**Crystals that contain boron, calculated elastic constant C33, volume per atom and density**

Listed: 13 crystals that contain boron, with their elastic constant C33, volume per atom and density from MACE-MPA-0 calculations in MACE 0.3.16.

```
crystal           C33 (GPa)  volume per atom (Å³)  density (g/cm³)
AlInBAs3 (P3m1)       128.5                22.315            4.680
Ga3BP2N2 (P-4m2)      160.9                13.826            4.653
GaBSbN (P3m1)         162.9                15.905            5.646
AlIn6BN8 (P-42m)      182.2                13.497            6.450
GaBAsN (P3m1)         200.2                13.237            5.315
LaCr2BO6 (R32)        220.2                11.104            5.230
GaBPN (P3m1)          229.5                12.168            4.282
ScGa3B4O12 (R32)      234.8                 9.641            4.214
B2TeC (I-42d)         252.7                11.888            5.630
Sc2Hf3BC4 (R3m)       276.1                13.147            8.642
PtRh5B6 (R32)         281.2                10.313           10.392
GeB4 (R-3m)           318.2                 9.569            4.022
B5SbN6 (P3m1)         504.5                 7.343            4.897
```

Volume per atom and elastic constant C33 mostly run opposite: a larger volume per atom usually means a lower elastic constant C33. An exception: the volume per atom of Sc2Hf3BC4 is larger than that of LaCr2BO6 (13.147 Å³ against 11.104 Å³), but its elastic constant C33 is higher (276.1 GPa against 220.2 GPa). Down the group, the elastic constant C33 falls throughout: GaBPN 229.5 GPa, GaBAsN 200.2 GPa, GaBSbN 162.9 GPa. Elastic constant C33: maximum 504.5 GPa (B5SbN6), minimum 128.5 GPa (AlInBAs3).